The distance to the site's neighbours and change in volume per atom of 11 point defects in crystals that contain zinc follow, all computed in the unnamed plane-wave code with r2SCAN+D3(BJ).

```
crystal      crystal structure                      defect  mean distance to neighbours (Å)  change in volume (%)
MgZnO2                   P-4m2  In-doped, cell of 32 atoms                           2.0992                  2.84
ZnAl2O4                 spinel                      25% Se                           2.1434                  3.94
ZnGeN2                  Pna2_1   F-doped, cell of 32 atoms                           2.2126                  0.97
ZnSnP2                   I-42d  Pt-doped, cell of 40 atoms                           2.3126                 -1.60
Zn3CdS4                   P3m1  Ga-doped, cell of 32 atoms                           2.4281                 -0.43
ZnGeAs2                  I-42d  Ga-doped, cell of 40 atoms                           2.4287                 -0.18
ZnSiP2                   I-42d                      25% Sn                           2.4680                  4.68
ZnCdSi2As4                 I-4  Au-doped, cell of 64 atoms                           2.5235                  0.29
Zn4BeTe2Se3               Imm2  Al-doped, cell of 30 atoms                           2.5509                  1.20
Cu2ZnSnSe4                 I-4  Ge-doped, cell of 32 atoms                           2.6952                  3.67
ZnCd5Te5S                 P3m1  In-doped, cell of 36 atoms                           2.8000                  0.83
```

At the top in change in volume per atom stands ZnSiP2 with 25% Sn with 4.68 %, at the bottom Pt-doped ZnSnP2 with -1.60 %. In this set, changes in volume per atom do not follow distances to the site's neighbours in any clear way.